**Table of band gaps for crystals of space group I-42d**

This table covers 12 crystals of space group I-42d. Its columns give the band gaps. The numbers come from r2SCAN calculations run in VASP 6.6.1. Keep in mind how the structures were prepared. They were relaxed earlier with PBEsol. The mean atomic mass was not computed by the program. It is simply worked out from the formula.

```json
[
  {"crystal": "SnSe2", "band gap (eV)": 1.4, "mean atomic mass (u)": 92},
  {"crystal": "CuInS2", "band gap (eV)": 0.4, "mean atomic mass (u)": 61},
  {"crystal": "ZnSnSb2", "band gap (eV)": 0.2, "mean atomic mass (u)": 107},
  {"crystal": "SnS2", "band gap (eV)": 2.3, "mean atomic mass (u)": 61},
  {"crystal": "AgInTe2", "band gap (eV)": 0.6, "mean atomic mass (u)": 119},
  {"crystal": "MgZnO2", "band gap (eV)": 2.6, "mean atomic mass (u)": 30},
  {"crystal": "MgCdSe2", "band gap (eV)": 2.2, "mean atomic mass (u)": 74},
  {"crystal": "MgSiN2", "band gap (eV)": 4.0, "mean atomic mass (u)": 20},
  {"crystal": "SnTe2", "band gap (eV)": 0.3, "mean atomic mass (u)": 125},
  {"crystal": "SnO2", "band gap (eV)": 2.8, "mean atomic mass (u)": 50},
  {"crystal": "Al2AsP", "band gap (eV)": 1.8, "mean atomic mass (u)": 40},
  {"crystal": "In2AsP", "band gap (eV)": 0.6, "mean atomic mass (u)": 84}
]
```

There is a tendency in the table. Crystals with a higher mean atomic mass generally show a smaller band gap. It holds for most crystals, but not necessarily for all. Be careful with this trend. For SnSe2, the mean atomic mass is 92 u and the band gap is 1.4 eV. For CuInS2, the mean atomic mass is 61 u and the band gap is 0.4 eV. Here the higher mean atomic mass comes with a band gap that is larger. Follow the band gap along SnO2 2.8 eV, SnS2 2.3 eV, SnSe2 1.4 eV, SnTe2 0.3 eV. It decreases each time the changing element moves one row down its group. Let us compare averages. The 3 crystals that contain magnesium have a mean band gap of 2.9 eV. The rest have a mean band gap of 1.2 eV.